# Calculated values: Young's modulus, Drude plasma energy and lattice parameter a of crystals of the Cu3Au type

Each of the 11 crystals of the Cu3Au type below is given with its Young's modulus, Drude plasma energy and lattice parameter a. These were calculated with PBEsol in VASP 6.6.1.

| crystal | Young's modulus (GPa) | Drude plasma energy (eV) | a (Å) |
|---|---|---|---|
| PtIr3 | 486.6 | 9.421 | 3.85 |
| LiAg3 | 81.0 | 8.011 | 3.99 |
| Mg3In | 53.7 | 7.954 | 4.45 |
| ScGa3 | 112.8 | 7.010 | 4.05 |
| AuPt3 | 176.4 | 6.960 | 3.96 |
| Co3Pd | 279.3 | 6.675 | 3.59 |
| AgPt3 | 204.1 | 6.609 | 3.94 |
| YPt3 | 228.7 | 4.987 | 4.06 |
| VPt3 | 323.6 | 4.549 | 3.87 |
| VPd3 | 254.1 | 4.152 | 3.84 |
| Zr3Al | 146.7 | 3.787 | 4.33 |

Most pairs of crystals follow one pattern. The one with the larger lattice parameter a has the lower Young's modulus. PtIr3 and Co3Pd go against this. The lattice parameter a of PtIr3 is larger, 3.85 Å against 3.59 Å. Yet its Young's modulus is higher, 486.6 GPa against 279.3 GPa. PtIr3 and VPd3 nearly match in lattice parameter a, at 3.85 Å and 3.84 Å. They differ clearly in Young's modulus, at 486.6 GPa and 254.1 GPa.